The following table gives band gap, density and volume per atom for 6 crystals that contain indium. These are calculated values, obtained with the unnamed plane-wave code at the HSEsol+SOC level. Mean atomic masses are taken from the formulae rather than from the calculations.

```
crystal	structure	band gap (eV)	density (g/cm³)	volume per atom (Å³)	mean atomic mass (u)
InPt7	Fm-3m	0.00	20.18	15.2	185.05
InAg7	Fm-3m	0.00	10.44	17.3	108.74
InAuS2	I-42d	0.17	6.72	23.2	93.98
InAgS2	I-42d	1.40	5.00	23.8	71.70
NaInS2	I-42d	3.04	3.23	25.9	50.48
LiInS2	I-42d	3.26	3.48	22.2	46.47
```

On the whole, crystals with a larger band gap have a lower mean atomic mass.